## Crystals of space group Fd-3m: volumes per atom

The table collects r2SCAN results from GPAW for the volumes per atom of 17 crystals of space group Fd-3m. The mean atomic mass is fixed by the formula and needs no calculation.

| crystal | mean atomic mass (u) | volume per atom (Å³) |
|---|---|---|
| GaH3 | 18.19 | 12.43 |
| Os2Bi2O7 | 82.76 | 12.56 |
| La2Ti2O7 | 44.14 | 12.94 |
| Sn2Bi2O7 | 69.76 | 13.60 |
| Co3S4 | 43.58 | 14.23 |
| CsOs2O6 | 67.71 | 14.42 |
| LiSi | 17.51 | 15.14 |
| ZnAg | 86.62 | 15.80 |
| Cu3S4 | 45.55 | 16.46 |
| SiO2 | 20.03 | 17.17 |
| Ta | 180.95 | 18.63 |
| GeO2 | 34.88 | 21.05 |
| SnS2 | 60.94 | 23.65 |
| Cu2O | 47.70 | 24.85 |
| SnSe2 | 92.22 | 27.20 |
| SiS2 | 30.74 | 37.94 |
| SiSe2 | 62.01 | 49.07 |

Across the table, the volume per atom does not follow the mean atomic mass in any clear way.